### Calculated minimum direct gap, maximum zone-centre phonon frequency without LO shift, Young's modulus and lattice parameter a for crystals of space group P2

The table lists the minimum direct gap, maximum zone-centre phonon frequency without LO shift, Young's modulus and lattice parameter a of 6 crystals of space group P2, calculated with PBE+D3(BJ) in the unnamed code.

```
crystal  minimum direct gap (eV)  max. phonon at Γ, no LO shift (cm⁻¹)  Young's modulus (GPa)   a (Å)
HfTiCl8                      2.4                                   440                   16.4  6.0613
ZrHfI8                       1.9                                   219                   17.6  7.0072
ScNbCl8                      1.6                                   411                   15.2  6.1125
ScTaCl8                      2.1                                   406                   15.5  6.1307
ZrHfCl8                      3.6                                   391                   15.5  6.2087
ScVCl8                       0.6                                   441                   14.0  5.9544
```

Without exception, ranking the crystals by maximum zone-centre phonon frequency without LO shift reverses their ranking by lattice parameter a. On average, the lattice parameter a is 6.0659 Å for the 3 crystals that contain scandium and 6.4257 Å for the rest.

The largest lattice parameter a belongs to ZrHfI8, at 7.0072 Å, while ScVCl8 has the smallest, at 5.9544 Å. The lattice parameter a increases at every step in the series ScVCl8 5.9544 Å, ScNbCl8 6.1125 Å, ScTaCl8 6.1307 Å, where one element is replaced by the next one down its group.